### Calculated defect formation energy, gap between filled and empty levels and maximum atomic spin moment of chlorine vacancies in crystals that contain chlorine

For each of 15 chlorine vacancies in crystals that contain chlorine, the defect formation energy, gap between filled and empty levels and maximum atomic spin moment given in the table were obtained from r2SCAN calculations carried out with VASP.

\begin{tabular}{lrrrrr}
\hline
crystal & crystal structure & defect & defect formation energy (eV) & gap between filled and empty levels (eV) & max. spin moment of an atom (μB) \\
\hline
BaClF & P4/nmm & Cl vacancy, cell of 23 atoms & 4.9 & 0.916 & 0.0 \\
K2BrCl & P4/mmm & Cl vacancy, cell of 31 atoms & 4.9 & 0.508 & 0.0 \\
Ba3CaCl4F4 & I4mm & Cl vacancy (13-fold site), cell of 23 atoms & 4.9 & 0.835 & 0.0 \\
CsSrCl3 & Cmcm & Cl vacancy (4-fold site), cell of 29 atoms & 4.8 & 0.866 & 0.0 \\
KNaCl2 & P4/mmm & Cl vacancy (next to 4 K and 2 Na), cell of 31 atoms & 4.8 & 0.549 & 0.0 \\
ThCs2Cl6 & P-3m1 & Cl vacancy, cell of 26 atoms & 4.6 & 0.599 & 0.4 \\
Li6VCl8 & Fm-3m & Cl vacancy (5-fold site), cell of 29 atoms & 4.5 & 1.433 & 2.9 \\
ThCl4 & I4\_1/amd & Cl vacancy, cell of 29 atoms & 3.9 & 0.333 & 0.3 \\
PbCl2 & fluorite & Cl vacancy, cell of 23 atoms & 3.6 & 0.115 & 0.1 \\
Cu2WP2Cl2 & – & Cl vacancy, sheet, cell of 27 atoms & 3.0 & 0.255 & 0.5 \\
CsRbNi2Cl6 & P-6m2 & Cl vacancy (site 1 of 2), cell of 29 atoms & 2.6 & 0.501 & 1.6 \\
K2PdCl4 & P4/mmm & Cl vacancy, cell of 27 atoms & 2.6 & 0.785 & 0.7 \\
K2BrClO6 & R3m & Cl vacancy, cell of 69 atoms & 1.7 & 1.820 & 0.4 \\
CaCl2O4 & – & Cl vacancy, sheet, cell of 27 atoms & 0.9 & 1.177 & 0.4 \\
LaCl3 & P6\_3/m & Cl vacancy, cell of 23 atoms & 0.5 & 0.557 & 0.2 \\
\hline
\end{tabular}

Within this set, the maximum atomic spin moment offers no reliable guide to the gap between filled and empty levels. Of all entries, the Cl vacancy in K2BrClO6 has the largest gap between filled and empty levels and the Cl vacancy in PbCl2 the smallest gap between filled and empty levels, at 1.820 eV and 0.115 eV respectively. Only neutral defects are considered, and the energies refer to exchange of atoms with the pure elements.